This page gives calculated net spin moment per atom, formation energy and volume per atom for 14 crystals of three elements. The calculations were done in VASP 6.6.1 at the PBE level.

<table>
<tr><th>crystal</th><th>net moment per atom (μB)</th><th>formation energy (eV/atom)</th><th>volume per atom (Å³)</th></tr>
<tr><td>Ta5Ni4Si4 (I4/m)</td><td>0.000</td><td>-0.63</td><td>13.96</td></tr>
<tr><td>La3Mn4Pb4 (I-42m)</td><td>0.000</td><td>-0.09</td><td>25.12</td></tr>
<tr><td>LuV10Mn2 (Cmcm)</td><td>0.000</td><td>0.03</td><td>14.42</td></tr>
<tr><td>Lu2Ni21B6 (Fm-3m)</td><td>0.000</td><td>-0.37</td><td>10.30</td></tr>
<tr><td>MnAsP4 (Pna2_1)</td><td>0.000</td><td>0.01</td><td>15.92</td></tr>
<tr><td>FeRe13B6 (P3m1)</td><td>0.052</td><td>-0.22</td><td>11.92</td></tr>
<tr><td>Hf3CoAu5 (R-3)</td><td>0.161</td><td>-0.41</td><td>18.22</td></tr>
<tr><td>Y2CoSb2 (P6_3/mmc)</td><td>0.191</td><td>-0.82</td><td>24.26</td></tr>
<tr><td>VRuGe (Ima2)</td><td>0.195</td><td>-0.26</td><td>14.41</td></tr>
<tr><td>TaCrN2 (P-6m2)</td><td>0.198</td><td>-0.68</td><td>9.73</td></tr>
<tr><td>V6Ni16Si7 (Fm-3m)</td><td>0.239</td><td>-0.47</td><td>11.60</td></tr>
<tr><td>Ba3MnSb3 (Cmce)</td><td>0.572</td><td>-0.80</td><td>38.98</td></tr>
<tr><td>Lu3Fe13C2 (P6/mmm)</td><td>1.317</td><td>-0.12</td><td>12.82</td></tr>
<tr><td>BaMn9Sn4 (I4/mcm)</td><td>1.497</td><td>0.10</td><td>17.68</td></tr>
</table>

With a net spin moment per atom of 0.195 μB for VRuGe and 0.198 μB for TaCrN2, the two are almost equal there, yet the formation energy is -0.26 eV/atom against -0.68 eV/atom. There is no clear pattern linking the formation energy to the net spin moment per atom in this table.

Measured volumes are usually slightly smaller than those from PBE, so the calculated densities are slightly too low.